The table below gives net spin moment per atom and degree of spin polarisation near the Fermi level for 20 crystals of three elements, calculated with PBE using CP2K. All crystal structures were first relaxed with PBEsol, and the calculations were then done on those structures. Unlike the other columns, the mean atomic mass does not come from the calculations but from the formula of each crystal.

```
crystal           structure  net moment per atom (μB)  degree of spin polarisation (%)  mean atomic mass (u)
YFeO3      cubic perovskite                     0.513                               67                 38.55
Al5Co2Pt3              Cmmm                     0.164                                8                 83.80
CrNiTe2               P-3m1                     0.668                               32                 91.47
Fe6CoPt              P4/mmm                     2.304                               38                 73.64
FeCo2Ni              P4/mmm                     1.627                               67                 58.10
FeRu2Sn             Heusler                     1.033                               67                 94.17
CrSiPb                   C2                     0.756                               10                 95.76
Mn2CoNi              P4/mmm                     2.207                               47                 56.88
TaCrO4                 Cmmm                     0.500                              100                 49.49
Mn2CoAu              P4/mmm                     2.261                               16                 91.44
CrNiSe2               P-3m1                     0.544                               54                 67.16
AlGaNi6              P4/mmm                     0.196                               51                 56.11
Fe2CoPd              P4/mmm                     1.879                               68                 69.26
MnFePt6              P4/mmm                     1.107                                6                160.16
Fe6NiPt              P4/mmm                     2.173                               60                 73.61
MnAlIn                 Fmmm                     0.614                               18                 65.58
Mn2AlAs3              P-6m2                     1.062                                9                 60.27
Fe3Mo3Sn2              R-3m                     0.692                                9                 86.60
ZrCoN2                 R-3m                     0.249                               98                 44.54
VPtTe4                 P2/m                     0.276                               44                126.07
```

In this table the mean atomic mass and the net spin moment per atom show no clear relation.